Computed density of states near the Fermi level and net spin moment per atom of films with (110) faces

Recorded below are the density of states near the Fermi level and net spin moment per atom of 18 films with (110) faces. Every value was calculated with PBEsol using VASP.

```
crystal	crystal structure	film	DOS within 0.2 eV of the Fermi level (states/eV per atom)	net moment per atom (μB)
CoPt(110)	–	8 Å, Co at the surface	1.489	1.152
TiAu(110)	Pmma	4.9 Å	1.305	0.448
Co5Ni2(110)	–	9 Å, Ni at the surface	1.250	1.393
MnRh2Re(110)	–	8 Å, Re at the surface	1.216	0.705
FeNi4Pt(110)	–	8 Å, Fe at the surface	1.157	0.991
VNiP(110)	half-Heusler	7.6 Å	1.105	0.384
Co5Pd2(110)	–	9 Å, Pd at the surface	1.101	1.325
Co5Cu2(110)	–	9 Å, Cu at the surface	1.073	1.147
CoPd(110)	Pmmm	8.5 Å	1.000	1.077
HfFeCo2(110)	–	9 Å, Fe at the surface	0.906	1.196
MnFeNiPd(110)	Pmm2	8.5 Å	0.834	1.944
Ta10CoRuMo8(110)	–	9 Å, Ru at the surface	0.804	0.041
Mn2AlCu(110)	Pmmm	8.6 Å	0.787	1.462
MnCoSn2(110)	Heusler	6.7 Å	0.709	1.044
Mn2FeCoPd2Si2(110)	–	8 Å, Co at the surface	0.617	1.119
Cr3Te4(110)	C2/m	3.7 Å	0.456	1.429
MnAlAu2(110)	Heusler	6.7 Å	0.450	1.033
Mg3CuO4(110)	–	12 Å, Cu at the surface	0.370	0.087
```

No clear relation between the density of states near the Fermi level and the net spin moment per atom appears in this table.